# Volume per atom and shear modulus for a set of crystals that contain germanium

For 8 crystals that contain germanium we calculated the volume per atom and shear modulus with PET-OMat-S, using UPET, and collected the results in the table below.

```
crystal           volume per atom (Å³)  shear modulus (GPa)
Si3Ge2C3 (Fmm2)                   13.4               113.75
VMoGe4 (Cmme)                     15.2               110.62
VMoGe4 (Pmc2_1)                   15.8                89.51
FeSiGe (Ima2)                     13.5                79.85
Pt3RuSiGe3 (Pm)                   16.0                59.79
Si2Ge (P3m1)                      21.4                56.18
Pd3PtSi2Ge2 (Pm)                  15.9                48.04
Zr4Si3Ge (P2/m)                   18.6                30.37
```

Across the table, a larger volume per atom tends to go with a lower shear modulus. Compare VMoGe4 (Cmme) with FeSiGe. Although VMoGe4 (Cmme) has the larger volume per atom (15.2 Å³, against 13.5 Å³), its shear modulus of 110.62 GPa is higher than the 79.85 GPa of FeSiGe. The largest volume per atom here is that of Si2Ge, 21.4 Å³, and the smallest is that of Si3Ge2C3, 13.4 Å³.